## Crystals of space group R-3m compared by Poisson's ratio, longitudinal speed of sound and formation energy

For 20 crystals of space group R-3m, the following table gives the Poisson's ratio, longitudinal speed of sound and formation energy as calculated with PET-MAD-S 1.6 in UPET.

```
crystal       Poisson's ratio  longitudinal speed of sound (km/s)  formation energy (eV/atom)
Al2CS                  0.1748                                 9.4                      -0.516
YScAl2N4               0.2276                                 8.9                      -1.609
TaV2B6                 0.1407                                 8.4                      -0.762
Zr2HfV2N5              0.2659                                 7.2                      -1.624
ScHfN2                 0.2023                                 7.0                      -2.143
Hf3Ti4N7               0.2533                                 6.8                      -1.934
Ga2CS                  0.2628                                 6.7                       0.191
Ta2Nb2WC5              0.2734                                 6.1                      -0.530
Hf5C2N3                0.2150                                 5.7                      -1.661
In2CS                  0.2666                                 5.2                       0.254
Zn6AsP3                0.2824                                 5.0                      -0.089
BaSrF4                 0.2984                                 4.8                      -4.234
LiSbSe2                0.2393                                 3.7                      -0.700
SnPb6S7                0.2891                                 3.6                      -0.666
Tl2CS                  0.3240                                 3.6                       0.837
Li4AgBr5               0.2620                                 3.6                      -1.580
InCuSn                 0.3526                                 3.4                      -0.010
Cs2Cd2Br3Cl3           0.2818                                 3.4                      -1.688
Pb2BrN                 0.3342                                 3.1                      -0.135
Cs2SnBr3Cl3            0.2788                                 2.2                      -1.689
```

The Poisson's ratio ranges from 0.1407 for TaV2B6 up to 0.3526 for InCuSn. A higher Poisson's ratio mostly goes with a lower longitudinal speed of sound in this table, although the trend is not strict. Zr2HfV2N5 goes against this: its Poisson's ratio is higher than that of Hf5C2N3 (0.2659 against 0.2150), yet its longitudinal speed of sound is higher (7.2 km/s against 5.7 km/s). Ta2Nb2WC5 is a further exception. Its Poisson's ratio is higher than that of LiSbSe2 (0.2734 against 0.2393), yet its longitudinal speed of sound is higher than that of LiSbSe2 (6.1 km/s against 3.7 km/s). The Poisson's ratio of Zr2HfV2N5, 0.2659, is very close to that of Li4AgBr5, 0.2620. Their longitudinal speed of sound is not: 7.2 km/s for Zr2HfV2N5 and 3.6 km/s for Li4AgBr5.